# Calculated formation energy and effective electron mass of crystals that contain aluminium

For 11 crystals that contain aluminium, the table gives the formation energy and effective electron mass. These are calculated values, obtained with LDA in SIESTA. We include the mean atomic mass for reference. It comes from the chemical formula, not from the calculations.

```
crystal,structure,formation energy (eV/atom),mean atomic mass (u),electron mass (mₑ)
Al2CO,I-42d,-1.4110,20.49,0.368
Al4GaN5,R3m,-1.7092,24.77,0.379
Al2GaInO6,Cm,-2.6903,33.45,0.301
Nb3Al3N8,P-6,-1.4077,33.69,0.812
BaHfAl2O6,P4/mmm,-3.4171,46.58,0.497
AlGa2In2N5,R3m,-0.5527,46.61,0.251
Al2SbAs,P-4m2,-0.2968,62.66,0.142
AlGa4Sb2P3,Cm,-0.2807,64.23,0.232
Al3In3As5P,P3m1,-0.3406,69.25,0.062
AlGaInAs3,P3m1,-0.3288,72.72,0.034
Al3Ga3Sb4As2,C222,-0.2077,77.25,0.064
```

The formation energy ranges from −3.4171 eV/atom for BaHfAl2O6 up to −0.2077 eV/atom for Al3Ga3Sb4As2. As a rule of thumb, a higher mean atomic mass goes with a higher formation energy in this table, with some exceptions. BaHfAl2O6 and Al2CO go against this. Although BaHfAl2O6 has the higher mean atomic mass of the two (46.58 u and 20.49 u), its formation energy of −3.4171 eV/atom is lower than the −1.4110 eV/atom of Al2CO. A further exception is found for Al3In3As5P and Al2SbAs. The mean atomic mass of Al3In3As5P is higher (69.25 u against 62.66 u), but its formation energy of −0.3406 eV/atom is lower than the −0.2968 eV/atom of Al2SbAs. A similar mean atomic mass does not guarantee a similar formation energy. BaHfAl2O6 has 46.58 u and AlGa2In2N5 has 46.61 u, but their formation energies are −3.4171 eV/atom and −0.5527 eV/atom.